Calculated band gaps of crystals of space group Pc that contain oxygen

Calculated values of band gaps for 9 crystals of space group Pc that contain oxygen are collected in the table. The calculations used r2SCAN in VASP 6.6.1. The crystal structures were relaxed beforehand with another method, PBEsol. The mean atomic mass is not a result of the calculations but follows directly from the formula.

| crystal | mean atomic mass (u) | band gap (eV) |
|---|---|---|
| BeAg2SiO4 | 39.60 | 1.46 |
| Na2AlGaO4 | 25.84 | 3.94 |
| ScNbO4 | 33.64 | 3.09 |
| ZrWO4 | 56.51 | 0.00 |
| AlGaCu2O4 | 35.97 | 0.55 |
| Li2AlGaO4 | 21.82 | 4.76 |
| HfWO4 | 71.05 | 0.00 |
| HfNbO4 | 55.90 | 0.00 |
| VWO4 | 49.80 | 0.00 |

A mean band gap of 3.08 eV belongs to the 3 crystals that contain gallium. For the remaining crystals it is 0.76 eV. As a rule, a larger band gap goes with a lower mean atomic mass in this table. Against the trend, the mean atomic mass of BeAg2SiO4 (39.60 u) is higher than that of AlGaCu2O4 (35.97 u), even though the band gap of BeAg2SiO4 is larger, 1.46 eV against 0.55 eV.